For 13 films with (010) faces, the work function and mean nearest-neighbour distance were obtained from PBE calculations in the unnamed plane-wave code and are collected in the following table.

| crystal | crystal structure | film | work function (eV) | mean nearest-neighbour distance (Å) |
|---|---|---|---|---|
| Li2TiCoO4(010) | C2/m | 7.4 Å | 4.419 | 1.9253 |
| TiNb3O8(010) | Cmmm | 6.9 Å | 4.076 | 1.9423 |
| Na2LiRh3O6(010) | C2/m | 14.1 Å | 3.570 | 2.1008 |
| NiPdSi2(010) | P2_1/m | 6.8 Å | 4.614 | 2.2896 |
| NiPdSiGe(010) | Pmn2_1 | 17.2 Å | 4.710 | 2.3857 |
| NiGe(010) | Pnma | 3.5 Å | 4.837 | 2.3887 |
| Ti5Al2Si3(010) | – | 9 Å, Al at the surface | 4.207 | 2.5093 |
| NiPtRu2(010) | C2/m | 6.7 Å | 4.718 | 2.5373 |
| W3MoSi8(010) | Cmmm | 7.9 Å | 4.460 | 2.5495 |
| CaZrSi2(010) | Amm2 | 4.1 Å | 3.546 | 2.6208 |
| TiSi(010) | Cmmm | 8.4 Å | 3.595 | 2.6422 |
| ZrNb2(010) | Fmmm | 14.8 Å | 4.283 | 2.8241 |
| CsYAg8(010) | C2/m | 9.4 Å | 3.585 | 2.9040 |

The work function does not vary in any systematic way with the mean nearest-neighbour distance for these crystals. The 4 crystals that contain nickel have a mean work function of 4.720 eV, compared with 3.971 eV for the others. The work function ranges from 3.546 eV for CaZrSi2(010) to 4.837 eV for NiGe(010).